# Crystals that contain tin: shear modulus, maximum zone-centre phonon frequency without LO shift and transverse speed of sound

This table covers 9 crystals that contain tin. Its columns give the shear modulus, maximum zone-centre phonon frequency without LO shift and transverse speed of sound. The numbers come from PET-MAD-S 1.6 calculations run in UPET 0.3.1.

| crystal | structure | shear modulus (GPa) | max. phonon at Γ, no LO shift (cm⁻¹) | transverse speed of sound (km/s) |
|---|---|---|---|---|
| Ge5SnN8 | F-43m | 141.15 | 927 | 4.57 |
| Ge2SnC3 | Imm2 | 125.98 | 729 | 4.48 |
| Si3Ge3Sn2C2 | R3m | 44.20 | 735 | 3.00 |
| CuPdSnSb | P3m1 | 31.45 | 219 | 1.91 |
| Cu3Ag2PdSn2 | Pm | 28.35 | 186 | 1.70 |
| Ga2SnPbAs2P2 | Cm | 28.22 | 299 | 2.10 |
| Cu3AuSn4 | C2 | 26.76 | 231 | 1.72 |
| Li2MgSn | P6_3/mmc | 22.86 | 361 | 2.75 |
| CuAgAu2Sn2 | Immm | 22.44 | 146 | 1.40 |

- There is a tendency in the table. Crystals with a higher maximum zone-centre phonon frequency without LO shift generally show a higher transverse speed of sound. It holds for most crystals, but not necessarily for all.
- Take Si3Ge3Sn2C2 and Ge2SnC3 as a counterexample. Their maximum zone-centre phonon frequency without LO shift values are 735 cm⁻¹ and 729 cm⁻¹. Their transverse speed of sound values are 3.00 km/s and 4.48 km/s. So Si3Ge3Sn2C2 has the higher maximum zone-centre phonon frequency without LO shift, but its transverse speed of sound is lower.
- A similar maximum zone-centre phonon frequency without LO shift does not mean a similar transverse speed of sound. Ge2SnC3 has 729 cm⁻¹ and Si3Ge3Sn2C2 has 735 cm⁻¹. Yet their transverse speed of sound values are 4.48 km/s and 3.00 km/s.

Keep one limit in mind. These calculations do not show whether all of these crystals can be made. Some are known only on paper.